Computed work function and density of states near the Fermi level for films that contain palladium

Here are the work function and density of states near the Fermi level of 8 films that contain palladium. None of these values is taken from experiment: each comes from my own optPBE-vdW calculation in VASP. I did not relax the structures again, as this had been done beforehand with PBEsol.

```
crystal,film,work function (eV),DOS within 0.2 eV of the Fermi level (states/eV per atom)
MgTi3Pd2(101),"12 Å, Mg at the surface",3.46,0.9
HfTi3Pd2(101),"12 Å, Hf at the surface",3.48,0.9
Ti2Pd(101),"12 Å, Ti at the surface",3.49,1.0
Ti3Pd2Bi(101),"12 Å, Bi at the surface",4.50,0.8
AlInPd16(001),"8 Å, In at the surface",5.19,1.2
AlPd8(001),"8 Å, Al at the surface",5.19,1.2
AlPd16Si(001),"8 Å, Si at the surface",5.22,1.2
AlGaPd16(001),"8 Å, Ga at the surface",5.23,1.2
```

Crystals with a higher density of states near the Fermi level mostly have a larger work function as well. The tendency does not hold for MgTi3Pd2(101) and Ti3Pd2Bi(101): although the density of states near the Fermi level of MgTi3Pd2(101) (0.9 states/eV per atom) is higher than that of Ti3Pd2Bi(101) (0.8 states/eV per atom), the work function of MgTi3Pd2(101) (3.46 eV) is smaller than that of Ti3Pd2Bi(101) (4.50 eV).